## Results for crystals that contain phosphorus: density of states near the Fermi level and Fermi velocity

The table lists the density of states near the Fermi level and Fermi velocity of 6 crystals that contain phosphorus, calculated with SCAN in GPAW 26.7.0. All calculations use structures relaxed beforehand with PBE. The formula alone fixes the mean atomic mass, so this column is not a calculated result.

| crystal | DOS within 0.2 eV of the Fermi level (states/eV per atom) | mean atomic mass (u) | mean Fermi velocity (×10⁵ m/s) |
|---|---|---|---|
| MgCuPBr (P4/mmm) | 0.62 | 49.7 | 4.18 |
| MgCuPI (P4/mmm) | 0.60 | 61.4 | 4.25 |
| LiInPCl (P-6m2) | 0.75 | 47.0 | 2.29 |
| GaP (WC type) | 0.36 | 50.3 | 11.17 |
| ZnGeAsP (R3m) | 0.20 | 61.0 | 4.29 |
| MnMoP2 (P-3m1) | 0.44 | 53.2 | 4.29 |

Where the Fermi velocity is higher, the density of states near the Fermi level is mostly lower. The tendency does not hold between GaP and ZnGeAsP: the Fermi velocity is 11.17 ×10⁵ m/s for GaP and 4.29 ×10⁵ m/s for ZnGeAsP, but the density of states near the Fermi level is 0.36 states/eV per atom for GaP and 0.20 states/eV per atom for ZnGeAsP, so GaP has the higher density of states near the Fermi level. GaP has the highest Fermi velocity in the table, at 11.17 ×10⁵ m/s, and LiInPCl the lowest, at 2.29 ×10⁵ m/s. MgCuPI and ZnGeAsP have nearly the same Fermi velocity (4.25 ×10⁵ m/s and 4.29 ×10⁵ m/s) but clearly different values of the density of states near the Fermi level (0.60 states/eV per atom and 0.20 states/eV per atom).